Listed below are the minimum direct gaps of 8 crystals that contain barium, as calculated with DD-RSH-CAM in VASP. The calculations were carried out on structures that had already been relaxed with r2SCAN. It should be kept in mind that the mean atomic mass follows from the formula and is not a calculated result.

```
crystal           mean atomic mass (u)  minimum direct gap (eV)
Ba3Ta2O8 (R-3m)                     69                     7.71
BaMoO4 (I4_1/a)                     50                     7.43
BaHfN2O8 (P-3m1)                    39                     7.13
BaSrScNbO6 (R3)                     46                     5.41
Ba2SrO3 (Cmcm)                      68                     5.39
BaScNbPbO6 (R3)                     58                     4.98
BaMg2N2 (P-3m1)                     43                     2.47
BaMg2Sb2 (P-3m1)                    86                     1.99
```

For the crystals considered here, minimum direct gap and mean atomic mass vary largely independently of each other. Despite almost equal minimum direct gaps, 5.41 eV for BaSrScNbO6 and 5.39 eV for Ba2SrO3, the two differ markedly in mean atomic mass: 46 u against 68 u.